Computed electron affinity and band gap of films with (11-20) faces

The following table holds the electron affinity and band gap of 9 films with (11-20) faces. All values come from calculations with r2SCAN+D3(BJ) in VASP 6.6.1. Before these calculations, we relax the crystal structures with PBEsol.

```
crystal            crystal structure             film  electron affinity (eV)  band gap (eV)
NaSnN(11-20)                  P6_3mc            8.3 Å                    2.81          0.742
In3As2N(11-20)                  P3m1            4.0 Å                    3.72          1.780
SiGeSn2(11-20)                   R3m  8.6 Å, H-capped                    3.44          1.219
Ga3In2As5(11-20)                 R3m            6.2 Å                    4.65          0.538
Zn2TeS(11-20)                   P3m1            8.1 Å                    3.23          2.481
InCuO2(11-20)               P6_3/mmc            5.0 Å                    4.11          0.473
Al3As2P(11-20)                  P3m1            7.9 Å                    4.28          1.496
Al4C3(11-20)                    R-3m            5.0 Å                    4.31          0.466
Na2Li2TeSe(11-20)                R3m           11.8 Å                    1.95          2.841
```

Crystals with a larger electron affinity mostly have a smaller band gap. A comparison of In3As2N(11-20) and NaSnN(11-20) runs against this tendency. In3As2N(11-20) has the larger electron affinity of the two (3.72 eV against 2.81 eV), while its band gap (1.780 eV) is larger than that of NaSnN(11-20) (0.742 eV). Na2Li2TeSe(11-20) has the largest band gap in the table (2.841 eV), and Al4C3(11-20) has the smallest band gap (0.466 eV).